Calculated density of states near the Fermi level and outward shift of the neighbours of point defects in crystals that contain bismuth

Calculations with PBEsol in the unnamed plane-wave code give the density of states near the Fermi level and outward shift of the neighbours of 8 point defects in crystals that contain bismuth, collected in the table.

| crystal | crystal structure | defect | DOS within 0.4 eV of the Fermi level (states/eV per atom) | mean outward shift of neighbours (Å) |
|---|---|---|---|---|
| InBiSbAs | R3m | As-on-In antisite, cell of 28 atoms | 0.527 | -0.08 |
| La4Cu3Bi8 | P-4m2 | Cu vacancy (site 1 of 3), cell of 29 atoms | 0.456 | -0.07 |
| AlGaBi2 | P3m1 | Al vacancy, cell of 35 atoms | 0.244 | -0.40 |
| IrBiO4 | C2/c | Ir vacancy, cell of 35 atoms | 0.518 | 0.16 |
| Pd9Sn2Bi | P4/mmm | Sn vacancy, cell of 23 atoms | 0.608 | -0.03 |
| AgSnBi | R-3m | Sn vacancy, cell of 23 atoms | 0.324 | -0.14 |
| Nb6BiSb | Pm-3 | Nb vacancy, cell of 31 atoms | 0.702 | 0.00 |
| Ag3BiTe4 | C2/m | Ag-on-Te antisite (next to 5 Ag and 1 Bi), cell of 24 atoms | 0.428 | -0.09 |

In most cases, the density of states near the Fermi level is higher where the outward shift of the neighbours is larger. Compared with the Sn vacancy in Pd9Sn2Bi, the Ir vacancy in IrBiO4 has a larger outward shift of the neighbours, 0.16 Å against -0.03 Å, and nevertheless a lower density of states near the Fermi level, 0.518 states/eV per atom against 0.608 states/eV per atom. At the extremes of outward shift of the neighbours lie the Ir vacancy in IrBiO4, with 0.16 Å, and the Al vacancy in AlGaBi2, with -0.40 Å.